**A table of computed density, electron–phonon coupling constant, electron mean free path at 300 K and c-axis phonon-limited resistivity at 300 K for crystals that contain tungsten**

Computed values of the density, electron–phonon coupling constant, electron mean free path at 300 K and c-axis phonon-limited resistivity at 300 K are given for 10 crystals that contain tungsten. We used r2SCAN within the unnamed code.

```
crystal           density (g/cm³)  electron–phonon coupling λ  electron mean free path at 300 K (nm)  c-axis phonon-limited resistivity at 300 K (μΩ cm)
ZrNb2WN4 (P3m1)             9.919                        1.59                                   2.35                                                 325
Ti2CuW (P4/mmm)             9.390                        0.64                                   3.12                                                  31
Ru3W (P6_3/mmc)            14.395                        0.89                                   3.34                                                  19
VW2N3 (R32)                13.222                        0.75                                   3.97                                                  15
AlWMoC (P3m1)              10.122                        0.72                                   4.06                                                  91
Zr2W3N5 (P-6m2)            12.179                        0.42                                   5.38                                                 157
TaWMoP3 (P-6)              10.301                        0.24                                  11.32                                                  17
Rh2WMo (P4/mmm)            13.846                        0.36                                  12.54                                                   8
W5Mo3 (P4/mmm)             15.857                        0.30                                  16.23                                                   6
TaW2 (CdI2 type)           18.458                        0.19                                  22.40                                                   4
```

Crystals with a higher density tend to have a lower c-axis phonon-limited resistivity at 300 K. The trend is not strict. An exception appears for Ru3W and VW2N3. Their densities are 14.395 g/cm³ and 13.222 g/cm³, so the density of Ru3W is higher. Their c-axis phonon-limited resistivities at 300 K are 19 μΩ cm and 15 μΩ cm, so the c-axis phonon-limited resistivity at 300 K of Ru3W is higher.